Worked example with crystals that contain lead: band gap, mean nearest-neighbour distance and density

Below you will find 16 crystals that contain lead. Their band gap, mean nearest-neighbour distance and density were calculated with AM05, and Quantum ESPRESSO was the program used. Unlike the other columns, the mean atomic mass comes from the formula alone, not from the calculations.

| crystal | structure | mean atomic mass (u) | band gap (eV) | mean nearest-neighbour distance (Å) | density (g/cm³) |
|---|---|---|---|---|---|
| MgMoPb2O6 | I4/m | 63.06 | 1.5 | 2.0730 | 8.35 |
| PbTiO3 | cubic perovskite | 60.61 | 1.6 | 2.1263 | 8.31 |
| Ba2TiPbO6 | Fm-3m | 62.57 | 1.4 | 2.1746 | 7.37 |
| NbSnPb2O6 | P4/mmm | 72.20 | 0.0 | 2.1855 | 8.78 |
| HfSnPb2O6 | P4/mmm | 80.76 | 2.4 | 2.2125 | 9.72 |
| SrPbO3 | Imma | 68.56 | 0.5 | 2.2365 | 7.64 |
| BaSrPb2O6 | Imm2 | 73.53 | 0.4 | 2.2559 | 7.93 |
| Ba2ZrPbO6 | P4/mmm | 66.91 | 1.4 | 2.2724 | 7.30 |
| BaPbO3 | Imma | 78.51 | 0.3 | 2.2798 | 8.22 |
| BaPbO3 | cubic perovskite | 78.51 | 0.0 | 2.3153 | 8.33 |
| Cu2PbS2 | I4/mmm | 79.68 | 0.0 | 2.5131 | 7.69 |
| PbClF | half-Heusler | 87.22 | 3.8 | 2.8304 | 6.22 |
| Li2InPb | Heusler | 83.97 | 0.0 | 2.9683 | 6.93 |
| Au2Pb | cubic Laves | 200.38 | 0.0 | 2.9722 | 15.90 |
| PbTe | zinc blende | 167.40 | 0.6 | 3.1375 | 5.85 |
| SnPbTe2 | R-3m | 145.28 | 0.3 | 3.1725 | 7.43 |

One trend stands out: when the mean nearest-neighbour distance is larger, the mean atomic mass is in most cases higher too. Not every pair follows it. Compare Ba2ZrPbO6 and HfSnPb2O6: the mean nearest-neighbour distance of Ba2ZrPbO6 is 2.2724 Å, that of HfSnPb2O6 is 2.2125 Å, but for the mean atomic mass we find 66.91 u for Ba2ZrPbO6 and 80.76 u for HfSnPb2O6, so the mean atomic mass of Ba2ZrPbO6 is lower.

A quick scan shows that the mean nearest-neighbour distance ranges from 2.0730 Å for MgMoPb2O6 up to 3.1725 Å for SnPbTe2. Two crystals, Li2InPb and Au2Pb, have nearly equal mean nearest-neighbour distance (2.9683 Å, 2.9722 Å). Their mean atomic mass, on the other hand, is clearly different: 83.97 u compared with 200.38 u.